### Table of elastic constant C11 and bulk modulus for crystals of three elements

Each row is one of 9 crystals of three elements. The columns hold the elastic constant C11 and bulk modulus. We calculated them in VASP 6.6.1 with PBEsol.

| crystal | structure | C11 (GPa) | bulk modulus (GPa) |
|---|---|---|---|
| WMoB2 | I-4m2 | 589 | 344.40 |
| Ti3Co4Cu | R-3m | 302 | 203.20 |
| PdGeO2 | P4/mmm | 363 | 144.20 |
| Al3NiCu | P3m1 | 237 | 129.24 |
| Ca2RuH6 | Fm-3m | 129 | 61.15 |
| GaCuSe2 | P6_3/mmc | 71 | 60.14 |
| TaNbSe8 | P422 | 124 | 55.57 |
| AgTcO4 | I4_1/a | 71 | 51.31 |
| NaGaTe2 | I4/mcm | 33 | 25.99 |

In most cases a higher elastic constant C11 goes with a higher bulk modulus. The tendency does not always hold. For PdGeO2 the elastic constant C11 is 363 GPa, for Ti3Co4Cu it is 302 GPa. The bulk modulus of PdGeO2 is 144.20 GPa, which is lower than the 203.20 GPa of Ti3Co4Cu. The bulk modulus spans a range from 25.99 GPa for NaGaTe2 to 344.40 GPa for WMoB2.